# Density, density of states near the Fermi level and lattice parameter a of crystals of space group P-6m2 that contain selenium

We calculated the density, density of states near the Fermi level and lattice parameter a of 11 crystals of space group P-6m2 that contain selenium with LDA, using CP2K 2026.2. The results are given in the table.

| crystal | density (g/cm³) | DOS within 0.2 eV of the Fermi level (states/eV per atom) | a (Å) |
|---|---|---|---|
| MoSnSe4 | 6.8 | 0.30 | 3.484 |
| VMoSe2S2 | 5.7 | 0.36 | 3.183 |
| Cd4As2Se | 5.7 | 0.08 | 4.508 |
| Na6GeSe | 2.4 | 0.27 | 5.080 |
| Cd4Sb2Se | 5.6 | 0.16 | 4.697 |
| Na6SiSe | 2.0 | 0.27 | 5.074 |
| Sc2CuSeS3 | 3.9 | 0.43 | 3.702 |
| Ti2P4Se | 3.3 | 0.59 | 4.188 |
| Na6SeC | 2.2 | 0.17 | 4.794 |
| Cd4P2Se | 5.3 | 0.06 | 4.410 |
| VAsSe4 | 6.0 | 0.46 | 3.330 |

The lattice parameter a is largest for Na6GeSe and smallest for VMoSe2S2. The lattice parameter a tends to be smaller in crystals whose density is higher. The tendency does not hold for Cd4As2Se and Sc2CuSeS3. Although the density of Cd4As2Se is higher (5.7 g/cm³ against 3.9 g/cm³), its lattice parameter a is larger (4.508 Å against 3.702 Å). With almost equal densities (5.7 g/cm³ and 5.6 g/cm³), VMoSe2S2 and Cd4Sb2Se still differ in lattice parameter a: 3.183 Å against 4.697 Å.